Calculated surface energy, minimum direct gap and ionisation energy of 9 films that contain arsenic are collected in the table. All values were obtained with r2SCAN+D3(BJ)-ATM in the unnamed plane-wave code.

```
crystal,crystal structure,film,surface energy (J/m²),minimum direct gap (eV),ionisation energy (eV)
Sr2ZnAsP(110),Cmc2_1,8.2 Å,1.021,1.433,3.03
BaCd2As2(10-11),P-3m1,13.9 Å,0.854,0.722,4.49
Ga2BSbAs2(11-20),P3m1,5.8 Å,0.914,0.424,5.13
Ga2InAs3(100),Imm2,8.2 Å,0.739,1.444,5.17
AlGa2As3(100),Imm2,6.0 Å,0.929,1.065,5.37
AlGa3As2P2(010),Cm,7.9 Å,0.950,1.839,5.50
CdGeAs2(110),I-42d,4.2 Å,0.583,1.196,5.55
Al6As5P(10-10),P31m,18.1 Å,0.915,2.010,5.63
Ag3AsS4(100),Pmn2_1,7.7 Å,0.418,1.877,5.99
```

The minimum direct gap mostly increases together with the ionisation energy. The trend does not hold for Ga2BSbAs2(11-20) and Sr2ZnAsP(110). Although the ionisation energy of Ga2BSbAs2(11-20) is higher (5.13 eV compared with 3.03 eV), its minimum direct gap is smaller, at 0.424 eV against 1.433 eV. Al6As5P(10-10) has the largest minimum direct gap in the table, and Ga2BSbAs2(11-20) has the smallest minimum direct gap.